**Films that contain oxygen: minimum direct gap and electron affinity**

The data set contains 11 films that contain oxygen. For each, the minimum direct gap and electron affinity were calculated with revPBE, using GPAW. Structural relaxation was carried out separately, with PBEsol, before the properties were computed.

```
crystal          crystal structure    film  minimum direct gap (eV)  electron affinity (eV)
SiO2(100)                   rutile   6.3 Å                     4.72                    3.71
ZrO2(110)                 I4_1/amd   7.1 Å                     3.09                    2.69
SiGeN2O(001)                  P2_1   4.8 Å                     2.94                    3.58
Li3Al2GaO6(100)               C2/m  13.0 Å                     2.54                    2.30
Ga2O3(0001)                   R-3c   4.5 Å                     2.52                    3.51
ZrHfO4(010)                   Pmmn   5.4 Å                     2.52                    1.95
MgZnO2(11-20)                 P3m1   4.9 Å                     2.33                    3.25
TiO2(100)                 P4_2/mnm   6.9 Å                     2.07                    5.55
ZrSO(001)                    P2_13  11.4 Å                     2.00                    2.62
YCuO2(11-20)                  R-3m   5.3 Å                     1.92                    1.64
Cu2O(111)                    Pn-3m   9.8 Å                     0.58                    4.02
```

These data do not suggest a clear dependence of the minimum direct gap on the electron affinity.